Here we look at 9 sulfur-doped crystals. Their density of states near the Fermi level and substitution energy were calculated with PBE, using GPAW 26.7.0, and are collected in the table.

```
crystal   crystal structure                                                               defect  DOS within 0.4 eV of the Fermi level (states/eV per atom)  substitution energy (eV)
W2C                   P-31m                                            S-doped, cell of 27 atoms                                                       0.53                      2.66
Ti3CN2                P-3m1                                            S-doped, cell of 24 atoms                                                       0.38                      2.37
MoN                P6_3/mmc                                            S-doped, cell of 32 atoms                                                       0.47                      1.82
MoP                 WC type  S-doped, −0.8% biaxial strain in the (0001) plane, cell of 36 atoms                                                       0.39                      0.60
AgSnSe2                R-3m                                            S-doped, cell of 28 atoms                                                       0.28                      0.06
Ga4Sb3As                R3m                                            S-doped, cell of 32 atoms                                                       0.09                      0.06
LaB4C2                 Amm2                                            S-doped, cell of 28 atoms                                                       0.14                     −0.21
Zn3BN3               P4/mmm                                            S-doped, cell of 28 atoms                                                       0.06                     −0.38
TiAlC2                 R-3m                                            S-doped, cell of 28 atoms                                                       0.35                     −2.13
```

Crystals with a higher density of states near the Fermi level mostly have a higher substitution energy as well. A case that runs against it is S-doped TiAlC2, whose density of states near the Fermi level of 0.35 states/eV per atom exceeds the 0.09 states/eV per atom of S-doped Ga4Sb3As, while its substitution energy of −2.13 eV is lower than the value for S-doped Ga4Sb3As, 0.06 eV. Looking down the density of states near the Fermi level column, the largest value belongs to S-doped W2C (0.53 states/eV per atom) and the smallest to S-doped Zn3BN3 (0.06 states/eV per atom).

The defects are neutral, and their energies are for atoms exchanged with the pure elements.